Calculations with r2SCAN+D3(BJ) in GPAW gave minimum direct gaps for 21 crystals that contain magnesium. The results are listed below. The mean atomic mass comes from the formula, not from the calculations.

| crystal | structure | minimum direct gap (eV) | mean atomic mass (u) |
|---|---|---|---|
| Mg3H4O5 | P-3m1 | 5.0 | 13 |
| Mg2H2O3 | P-3m1 | 5.0 | 14 |
| MgO | wurtzite | 4.3 | 20 |
| MgCdH4O4 | C2/m | 3.6 | 20 |
| MgTiO3 | P4mm | 3.7 | 24 |
| MgGeN2 | P3m1 | 0.6 | 31 |
| MgCl2 | CdI2 type | 6.4 | 32 |
| MgZrO3 | P4mm | 3.2 | 33 |
| RbMgF3 | cubic perovskite | 8.6 | 33 |
| MgTiS3 | P4mm | 1.7 | 34 |
| MgAu2F12 | P-4m2 | 1.8 | 43 |
| CaMg2As2 | P-3m1 | 2.4 | 48 |
| MgCd2SnO4 | Amm2 | 0.9 | 54 |
| Mg2Sn | antifluorite | 2.1 | 56 |
| Mg3Bi2S2Cl8 | C2/m | 2.4 | 56 |
| MgCdSeS | P3m1 | 2.0 | 62 |
| Mg2AsI | R3m | 1.3 | 63 |
| Mg2SbI | R3m | 0.7 | 74 |
| MgCdTe2 | P-4m2 | 2.1 | 98 |
| CaMg2Bi2 | P-3m1 | 1.3 | 101 |
| MgHgTeSe | Pmm2 | 0.9 | 108 |

A higher mean atomic mass mostly goes with a smaller minimum direct gap. Compare MgCdTe2 and MgGeN2. For MgCdTe2, the mean atomic mass is 98 u, for MgGeN2 it is 31 u. So the mean atomic mass of MgCdTe2 is higher. But the minimum direct gap of MgCdTe2, 2.1 eV, is larger than that of MgGeN2, 0.6 eV. RbMgF3 and MgCdH4O4 form a further exception. RbMgF3 has the higher mean atomic mass (33 u, with 20 u for MgCdH4O4). Its minimum direct gap is nevertheless larger (8.6 eV, with 3.6 eV for MgCdH4O4). RbMgF3 has the largest minimum direct gap in the table, 8.6 eV. The smallest minimum direct gap belongs to MgGeN2, with 0.6 eV.